Calculated band gap, effective hole mass, effective electron mass and volume per atom of crystals that contain sulfur

For 11 crystals that contain sulfur, the table gives band gap, effective hole mass, effective electron mass and volume per atom. The values come from r2SCAN calculations run in VASP 6.6.1.

```json
[
  {"crystal": "Na3BS3 (C2/c)", "band gap (eV)": 2.98, "hole mass (mₑ)": 1.881, "electron mass (mₑ)": 1.6, "volume per atom (Å³)": 20.3},
  {"crystal": "Rb2B2SeS5 (P2_1)", "band gap (eV)": 2.44, "hole mass (mₑ)": 1.475, "electron mass (mₑ)": 1.6, "volume per atom (Å³)": 24.5},
  {"crystal": "CsRbPt3S4 (Cmmm)", "band gap (eV)": 1.73, "hole mass (mₑ)": 1.251, "electron mass (mₑ)": 1.0, "volume per atom (Å³)": 26.5},
  {"crystal": "TiSnS4 (P-4m2)", "band gap (eV)": 0.64, "hole mass (mₑ)": 0.618, "electron mass (mₑ)": 0.5, "volume per atom (Å³)": 21.8},
  {"crystal": "HfTiPt2S8 (C2/m)", "band gap (eV)": 0.49, "hole mass (mₑ)": 0.567, "electron mass (mₑ)": 0.4, "volume per atom (Å³)": 20.5},
  {"crystal": "Sr3SeS2 (P-3m1)", "band gap (eV)": 2.72, "hole mass (mₑ)": 0.585, "electron mass (mₑ)": 0.4, "volume per atom (Å³)": 28.7},
  {"crystal": "CaAg2SiS4 (I222)", "band gap (eV)": 0.91, "hole mass (mₑ)": 0.398, "electron mass (mₑ)": 0.3, "volume per atom (Å³)": 21.2},
  {"crystal": "Lu4Cu4Se7S (Imm2)", "band gap (eV)": 1.51, "hole mass (mₑ)": 1.269, "electron mass (mₑ)": 0.3, "volume per atom (Å³)": 25.4},
  {"crystal": "Ag3Bi2SbS6 (P-3m1)", "band gap (eV)": 0.43, "hole mass (mₑ)": 0.293, "electron mass (mₑ)": 0.2, "volume per atom (Å³)": 21.9},
  {"crystal": "MgCdSeS (Pmm2)", "band gap (eV)": 2.16, "hole mass (mₑ)": 0.473, "electron mass (mₑ)": 0.2, "volume per atom (Å³)": 25.7},
  {"crystal": "MgZn2SeS2 (I-4m2)", "band gap (eV)": 2.60, "hole mass (mₑ)": 0.478, "electron mass (mₑ)": 0.2, "volume per atom (Å³)": 21.6}
]
```

Sorting the table by band gap leaves the volume per atom without any clear pattern. The 5 crystals that contain selenium have a mean volume per atom of 25.2 Å³, the others one of 22.0 Å³. The largest volume per atom in the table belongs to Sr3SeS2, at 28.7 Å³, and the smallest to Na3BS3, at 20.3 Å³.